**Point defects in crystals that contain molybdenum compared by outward shift of the neighbours, defect formation energy and maximum shift of a host atom**

For 19 point defects in crystals that contain molybdenum, the outward shift of the neighbours, defect formation energy and maximum shift of a host atom were computed at the PBE+D3(BJ) level with VASP 6.6.1. The table gives the results.

| crystal | crystal structure | defect | mean outward shift of neighbours (Å) | defect formation energy (eV) | max. shift of a host atom (Å) |
|---|---|---|---|---|---|
| TaMoSe2S2 | R3m | Ta-on-Mo antisite, cell of 24 atoms | 0.0 | −0.543 | 0.030 |
| Mo4Te3SeS4 | P3m1 | Te vacancy (site 1 of 3), cell of 35 atoms | 0.0 | 2.081 | 0.037 |
| NbW2MoS8 | P3m1 | Nb-on-W antisite (site 1 of 2), cell of 36 atoms | 0.0 | −0.656 | 0.038 |
| Nb2WMoSe8 | Pmm2 | Nb vacancy (site 2 of 2), cell of 23 atoms | 0.0 | 5.228 | 0.041 |
| TaMoSe4 | P-6m2 | Se vacancy (next to 3 Mo), −0.75% biaxial strain in the (0001) plane, cell of 23 atoms | 0.0 | 3.349 | 0.041 |
| TaMoTeS3 | P3m1 | S vacancy (site 3 of 3), cell of 23 atoms | 0.0 | 3.550 | 0.054 |
| WMoTeS3 | P3m1 | Mo vacancy, cell of 23 atoms | 0.0 | 6.675 | 0.057 |
| WMo2S6 | Cm | S vacancy (site 5 of 6), cell of 26 atoms | 0.0 | 3.244 | 0.071 |
| WMo3Se4S4 | P3m1 | S vacancy (site 2 of 4), cell of 35 atoms | 0.0 | 3.413 | 0.086 |
| NbW2MoSe8 | Pmm2 | Se vacancy (site 1 of 4), cell of 23 atoms | −0.1 | 3.404 | 0.094 |
| Mo2TeSe3 | P3m1 | Te vacancy, cell of 23 atoms | −0.1 | 2.312 | 0.101 |
| NbMo3S8 | P-6m2 | Mo vacancy (site 1 of 2), cell of 35 atoms | 0.1 | 6.916 | 0.113 |
| Mo2TeSeS2 | P3m1 | S-on-Mo antisite (next to 3 S and 3 Se), cell of 24 atoms | 0.1 | 5.317 | 0.115 |
| Mo4Se3S5 | P3m1 | S-on-Mo antisite (site 4 of 4), cell of 36 atoms | 0.1 | 5.597 | 0.121 |
| MoTeSe | P-6m2 | Se-on-Mo antisite (next to 6 Se), cell of 24 atoms | 0.1 | 4.327 | 0.166 |
| Nb2Mo2Te3Se5 | Pm | Se vacancy (site 5 of 5), cell of 23 atoms | 0.2 | 2.857 | 0.213 |
| NbMo2SnS8 | P-6m2 | S-on-Mo antisite, cell of 36 atoms | 0.1 | 5.509 | 0.215 |
| NbMoSe4 | P-3m1 | Se vacancy (site 1 of 4), cell of 35 atoms | 0.1 | 2.742 | 0.235 |
| Ta3MoSe8 | Cm | Se vacancy (site 4 of 8), cell of 23 atoms | 0.2 | 2.700 | 0.419 |

The table shows a tendency for the maximum shift of a host atom to rise along with the outward shift of the neighbours. The Ta-on-Mo antisite in TaMoSe2S2 and the Se vacancy in NbW2MoSe8 go against this tendency. The Ta-on-Mo antisite in TaMoSe2S2 has the larger outward shift of the neighbours (0.0 Å against −0.1 Å), yet its maximum shift of a host atom, 0.030 Å, is smaller than that of the Se vacancy in NbW2MoSe8, 0.094 Å. The pure elements serve as the source and sink of atoms for the defect energies, and the defects carry no charge.